For 13 crystals that contain manganese, the magnetocrystalline anisotropy per volume and volume per atom were obtained from r2SCAN calculations carried out in the unnamed code, and the results are compiled below.

```
crystal     structure  magnetic anisotropy per volume, positive for an easy axis (MJ/m³)  volume per atom (Å³)
MnGaNiRh         Pmmm                                                              -1.35                  13.0
MnZnNiRh         Pmmm                                                              -0.79                  12.9
SrMnF6           R-3m                                                              -0.08                  12.4
BaSrMn2F12       R-3m                                                              -0.07                  13.0
MnInPd2       Heusler                                                               0.00                  16.2
MnCoRhGe        F-43m                                                               0.00                  12.8
MnNi        CsCl type                                                               0.00                  12.4
SrMnSeO6         P312                                                               0.08                  12.5
MnB2           P6/mmm                                                               0.10                   7.9
SrMnSO6          P312                                                               0.12                  11.7
SrMnWO6          P312                                                               0.13                  13.3
Mn4Co3Pd       P4/mmm                                                               0.40                  12.4
Mn3Ge2Sn       P6/mmm                                                               0.42                  16.2
```

With 0.42 MJ/m³, the magnetocrystalline anisotropy per volume of Mn3Ge2Sn is the highest in the set. The lowest magnetocrystalline anisotropy per volume, -1.35 MJ/m³, is calculated for MnGaNiRh. For the crystals considered here, magnetocrystalline anisotropy per volume and volume per atom vary largely independently of each other. A mean magnetocrystalline anisotropy per volume of -0.71 MJ/m³ is found for the 3 crystals that contain nickel, and of 0.11 MJ/m³ for the others.